## Volume per atom and density of states near the Fermi level in crystals of space group R-3m that contain tin

Calculations with PBE in VASP 6.6.1 give the volume per atom and density of states near the Fermi level of the 9 crystals of space group R-3m that contain tin shown in the table.

| crystal | volume per atom (Å³) | DOS within 0.2 eV of the Fermi level (states/eV per atom) |
|---|---|---|
| Rh3Sn2S2 | 18.18 | 0.617 |
| CuSn | 19.26 | 0.377 |
| HfSnSe4 | 25.20 | 0.371 |
| Li4InCuSn2 | 17.82 | 0.333 |
| Cu3Au3Sn2 | 17.35 | 0.267 |
| SnP3 | 21.63 | 0.235 |
| SnC | 17.07 | 0.143 |
| Si3Sn2 | 26.26 | 0.137 |
| ZnSnSe2 | 23.41 | 0.125 |

Si3Sn2 has the largest volume per atom in the table, at 26.26 Å³, and SnC the smallest, at 17.07 Å³. Density of states near the Fermi level and volume per atom are not clearly related in these crystals. The mean volume per atom is 18.14 Å³ for the 3 crystals that contain copper and 21.96 Å³ for the remainder. The density of states near the Fermi level of CuSn (0.377 states/eV per atom) is close to that of HfSnSe4 (0.371 states/eV per atom), while the volume per atom is 19.26 Å³ and 25.20 Å³ respectively.